For 7 crystals of two elements, formation energy and density of states near the Fermi level were computed with the unnamed code at the HSE06 level and are collected below.

```
crystal    structure  formation energy (eV/atom)  DOS within 0.2 eV of the Fermi level (states/eV per atom)
Nb5Mo3        P4/mmm                       −0.12                                                       0.66
Al3Pt     Cu3Au type                       −0.53                                                       0.36
PdGe     zinc blende                       −0.01                                                       0.40
Ta3C2          P-3m1                       −0.68                                                       0.40
Ti3N          P6_322                       −1.08                                                       0.23
PtSi            Pnma                       −0.80                                                       0.18
Cu4Mo           I4/m                        0.42                                                       0.52
```

With 0.66 states/eV per atom, the density of states near the Fermi level of Nb5Mo3 is the highest in the set. At the other end, PtSi has 0.18 states/eV per atom. Crystals with a higher formation energy tend to have a higher density of states near the Fermi level as well. This does not hold for Al3Pt and Ta3C2: Al3Pt has the higher formation energy (−0.53 eV/atom against −0.68 eV/atom), but its density of states near the Fermi level is lower (0.36 states/eV per atom against 0.40 states/eV per atom).